## Calculated density and volume per atom for crystals that contain sulfur

The table lists the density and volume per atom of 8 crystals that contain sulfur, calculated with PBE+D3(BJ) in the unnamed code. Unlike the other columns, the mean atomic mass follows from the formula alone. Some of these crystals exist only on paper. Calculations of this kind do not tell whether all of them can be made.

| crystal | structure | mean atomic mass (u) | density (g/cm³) | volume per atom (Å³) |
|---|---|---|---|---|
| NbPtSe2S2 | P3m1 | 85.01 | 7.275 | 19.4 |
| Ge5Se3S7 | P3m1 | 54.97 | 4.510 | 20.2 |
| Nb2Se3S | P-6m2 | 75.80 | 6.098 | 20.6 |
| Zr2HfTaS8 | P2 | 66.53 | 5.322 | 20.8 |
| HfSeS | P6_3mc | 96.51 | 7.012 | 22.9 |
| As4Te3S3 | R3m | 77.87 | 5.577 | 23.2 |
| NbPS4 | I-4 | 42.02 | 2.978 | 23.4 |
| ZrHf2Te2S4 | C2/m | 92.40 | 6.142 | 25.0 |

The volume per atom and the density show no clear relation in this table. To obtain the density in g/cm³, the mean atomic mass in u is divided by the volume per atom in Å³ and the quotient is multiplied by 1.6605. The largest and smallest values of volume per atom are found for ZrHf2Te2S4 (25.0 Å³) and NbPtSe2S2 (19.4 Å³) respectively. The volume per atom is almost equal for As4Te3S3 and NbPS4, at 23.2 Å³ and 23.4 Å³. Their density differs clearly, with 5.577 g/cm³ against 2.978 g/cm³. Crystals that contain selenium, 4 in total, average 20.8 Å³ in volume per atom, compared with 23.1 Å³ for the remaining ones.